### Crystals that contain selenium: band gap and density

The table contains 20 crystals that contain selenium together with their band gap and density, which were calculated with PBEsol+D3(BJ) in SIESTA 5.4.2.

\begin{tabular}{lrr}
\hline
crystal & band gap (eV) & density (g/cm³) \\
\hline
KNaSe (half-Heusler) & 2.266 & 2.596 \\
ZnAlAsSe (R3m) & 1.677 & 4.555 \\
Zn2SeS (F-43m) & 1.736 & 4.833 \\
MgZn3Se4 (P3m1) & 1.662 & 4.807 \\
Cd2Hg6SeS7 (Cm) & 0.000 & 7.131 \\
CdCu2SnSe4 (I-4) & 0.000 & 5.850 \\
HgPbTeSe (P6\_3mc) & 0.593 & 7.660 \\
Cu2ZnSnSe4 (I-4) & 0.000 & 5.756 \\
MgCd3Se2S2 (R3m) & 1.008 & 4.763 \\
ZnCu2GeSe4 (I-4) & 0.000 & 5.623 \\
HgAl2Se4 (I-4) & 1.732 & 5.607 \\
Zn2SeS (R3m) & 1.676 & 4.833 \\
Mg5SeS4 (I-4m2) & 3.014 & 2.367 \\
Cu2Se (Pn-3m) & 1.802 & 5.086 \\
MgSe (zinc blende) & 2.767 & 3.310 \\
Zn4SeS3 (Pm) & 2.076 & 4.678 \\
MgZnSe2 (P6\_3mc) & 1.833 & 4.270 \\
Zn2Cu4GeSnSe8 (C2) & 0.000 & 5.690 \\
Mg2SeS (P3m1) & 2.700 & 2.748 \\
Zn2SeS (Ima2) & 1.749 & 4.837 \\
\hline
\end{tabular}

Although the density of ZnCu2GeSe4 (5.623 g/cm³) was very close to that of HgAl2Se4 (5.607 g/cm³), the band gap was clearly different: 0.000 eV for ZnCu2GeSe4 and 1.732 eV for HgAl2Se4. I found that a higher density usually went together with a smaller band gap.

Cu2Se and MgCd3Se2S2 went against this. With 5.086 g/cm³, Cu2Se had a higher density than MgCd3Se2S2, which had 4.763 g/cm³. Even so, the band gap of Cu2Se, 1.802 eV, was larger than that of MgCd3Se2S2, 1.008 eV. Averaged over the 3 crystals that contain tin, the band gap was 0.000 eV. For the other crystals it was 1.664 eV.